# The density, band gap and mean nearest-neighbour distance of crystals of space group Fd-3m from calculation

Listed below are the density, band gap and mean nearest-neighbour distance of 8 crystals of space group Fd-3m. All values were calculated with HSE06 in the unnamed plane-wave code.

| crystal | density (g/cm³) | band gap (eV) | mean nearest-neighbour distance (Å) |
|---|---|---|---|
| Ta | 16.205 | 0.0 | 2.85 |
| Nb | 8.332 | 0.0 | 2.85 |
| SnSe2 | 5.644 | 1.1 | 2.71 |
| PbS2 | 5.724 | 1.2 | 2.66 |
| Sr2NF | 4.566 | 2.5 | 2.62 |
| SnS2 | 4.289 | 2.1 | 2.57 |
| ZrS2 | 3.618 | 1.2 | 2.56 |
| TiO2 | 1.848 | 5.0 | 1.80 |

Crystals with a larger mean nearest-neighbour distance tend to have a higher density. Against this tendency, SnSe2 has a larger mean nearest-neighbour distance than PbS2 (2.71 Å and 2.66 Å) and still a lower density (5.644 g/cm³ and 5.724 g/cm³).